Values of ionisation energy, band gap and electron affinity for single layers

Here 8 single layers are listed with ionisation energy, band gap and electron affinity. These values were calculated in VASP with RPBE+D3. The crystal structures had been relaxed beforehand with PBE+D3(BJ).

| crystal | ionisation energy (eV) | band gap (eV) | electron affinity (eV) |
|---|---|---|---|
| ZnCdCl4 | 7.8 | 4.269 | 3.5 |
| BaSnF4 | 5.5 | 4.090 | 1.4 |
| ZnCdBr4 | 7.0 | 3.477 | 3.5 |
| LiBiCl4 | 7.4 | 3.038 | 4.3 |
| SiGe2P3 | 5.6 | 1.786 | 3.8 |
| SnSeS | 6.0 | 1.011 | 5.0 |
| As2Se3 | 5.0 | 0.821 | 4.2 |
| BiSb3Te4Se2 | 4.9 | 0.747 | 4.1 |

In most pairs of crystals, the one with the larger band gap also has the higher ionisation energy. Compare BaSnF4 with LiBiCl4. The band gap of BaSnF4 is larger: 4.090 eV against 3.038 eV. The ionisation energy of BaSnF4 is lower: 5.5 eV against 7.4 eV. Crystals that contain selenium number 3. Their ionisation energy averages 5.3 eV. The rest average 6.7 eV. Of the crystals in the table, ZnCdCl4 has the highest ionisation energy, at 7.8 eV. The lowest ionisation energy belongs to BiSb3Te4Se2, at 4.9 eV.